## Calculated maximum gap near the Fermi level and substitution energy of point defects in crystals that contain potassium

The maximum gap near the Fermi level and substitution energy given here for 14 point defects in crystals that contain potassium are results of PBE calculations run in VASP.

```
crystal   crystal structure                                                              defect  max. gap near the Fermi level (eV)  substitution energy (eV)
K6BrCl5                P2/m                                          Sr-doped, cell of 24 atoms                                4.39                     0.888
CsK3Br4               Im-3m                                          Cl-doped, cell of 32 atoms                                3.87                    -0.228
KCaCO3F               P-6m2                                          Ba-doped, cell of 28 atoms                                4.08                     0.884
KNbO3                  P4mm                                          Cl-doped, cell of 40 atoms                                1.68                     2.485
K2S            antifluorite                                          Cl-doped, cell of 24 atoms                                1.97                     0.052
KZnP               P6_3/mmc  Ca-doped, −1% biaxial strain in the (0001) plane, cell of 24 atoms                                0.64                     0.166
K2NaInP2               C2/c                                          Pb-doped, cell of 24 atoms                                0.43                     1.124
KYC4                   C2/m                                          Hf-doped, cell of 36 atoms                                1.95                     1.219
KBa4Sb3O               Fmmm                                          Sr-doped, cell of 36 atoms                                1.03                     0.113
K2PH4N                   Pm                                          Ca-doped, cell of 32 atoms                                1.95                    -0.180
K2GeAs2                Ibam                                          Sn-doped, cell of 30 atoms                                0.34                     1.149
KSbSe2                 P2/c                                          Te-doped, cell of 32 atoms                                1.11                     0.473
KLiTe                P4/nmm    I-doped, −1% biaxial strain in the (001) plane, cell of 24 atoms                                2.11                     1.308
K2BiSbO6                 R3                                          Sn-doped, cell of 40 atoms                                1.45                     1.800
```

The table shows no clear relation between the substitution energy and the maximum gap near the Fermi level. Among these crystals, the maximum gap near the Fermi level is largest for Sr-doped K6BrCl5 (4.39 eV) and smallest for Sn-doped K2GeAs2 (0.34 eV). Defect energies are computed for neutral defects. The atoms involved are exchanged with the pure elements.